Results for crystals of space group I4/mmm: mean nearest-neighbour distance, density and maximum zone-centre phonon frequency without LO shift

I computed the mean nearest-neighbour distance, density and maximum zone-centre phonon frequency without LO shift for 10 crystals of space group I4/mmm with rVV10, using the unnamed plane-wave code, and collect the results in the following table. I did not calculate the mean atomic mass. It is fixed by the chemical formula alone.

```
crystal   mean nearest-neighbour distance (Å)  density (g/cm³)  mean atomic mass (u)  max. phonon at Γ, no LO shift (cm⁻¹)
Tl4BiSb3                                3.359              9.2                   174                                 83.10
Ta5Te2                                  2.909             12.5                   166                                173.32
Ti2Te2C                                 2.401              5.2                    73                                528.78
Au5HI4                                  2.340              7.8                   149                                132.15
Ti2Se2C                                 2.313              4.5                    53                                511.86
Au5HBr4                                 2.282              7.9                   131                                152.64
Ti2CS2                                  2.253              3.2                    34                                544.81
ZnPb2F6                                 2.239              7.7                    66                                475.00
Au5HCl4                                 2.233              7.7                   113                                210.87
Ti2CO2                                  2.065              3.6                    28                                711.02
```

In most cases, the crystal with the higher maximum zone-centre phonon frequency without LO shift has the lower mean atomic mass. Not every pair follows this. For Ta5Te2 the maximum zone-centre phonon frequency without LO shift is 173.32 cm⁻¹ and for Au5HI4 it is 132.15 cm⁻¹, so Ta5Te2 has the higher maximum zone-centre phonon frequency without LO shift, yet the mean atomic mass of Ta5Te2, 166 u, is higher than that of Au5HI4, 149 u.

Among these crystals, the maximum zone-centre phonon frequency without LO shift of Ti2CO2 is highest, at 711.02 cm⁻¹, while that of Tl4BiSb3 is lowest, at 83.10 cm⁻¹. When I follow one element down its group, the maximum zone-centre phonon frequency without LO shift decreases without exception: Au5HCl4 210.87 cm⁻¹, Au5HBr4 152.64 cm⁻¹, Au5HI4 132.15 cm⁻¹.